### Crystals of four elements compared by band gap, effective hole mass and effective electron mass

Below are 17 crystals of four elements. Their band gap, effective hole mass and effective electron mass were calculated using GLLB-SC as implemented in GPAW. Relaxation of the structures had been done with PBE ahead of these runs.

```
crystal	band gap (eV)	hole mass (mₑ)	electron mass (mₑ)
ZnSnAsP (Cc)	0.6	0.1	0.04
Mg6ZnSnSe8 (C2/m)	0.8	0.6	0.33
BaTiH2S2 (Pmm2)	1.3	0.4	0.62
Zn3Be2Te3Se2 (R3m)	1.4	0.3	0.16
ZnCd4HgS6 (Cm)	1.8	0.4	0.15
AlGaAsP (R3m)	1.9	0.3	0.14
Zn2CdSe2S (Cm)	1.9	0.3	0.13
Zn4TeSe2S (Aem2)	2.0	0.3	0.13
BeCd2SeS2 (P3m1)	2.1	0.5	0.19
YScIn2N4 (Fmmm)	2.3	0.6	0.22
SrMgZnN2 (P2/m)	2.3	0.5	0.20
YScGaN3 (P3m1)	2.4	0.6	0.44
ScInCu2O4 (P-31m)	2.7	2.5	0.61
ScGa2BN4 (Pm)	3.6	0.5	0.27
Mg6Te3Se2S (Cm)	3.8	0.7	0.26
Zr2HfGeO8 (Imm2)	4.6	2.4	0.70
Li3TaTe4O12 (P1)	4.9	3.0	1.34
```

Crystals with a larger band gap tend to have a larger effective hole mass as well. Not every pair fits. Zn4TeSe2S has a band gap of 2.0 eV and Mg6ZnSnSe8 one of 0.8 eV, yet the effective hole mass of Zn4TeSe2S (0.3 mₑ) is smaller than that of Mg6ZnSnSe8 (0.6 mₑ). Splitting the table, the 3 crystals that contain oxygen give a mean band gap of 4.1 eV, the remainder 2.0 eV. The largest band gap belongs to Li3TaTe4O12 (4.9 eV), the smallest band gap to ZnSnAsP (0.6 eV).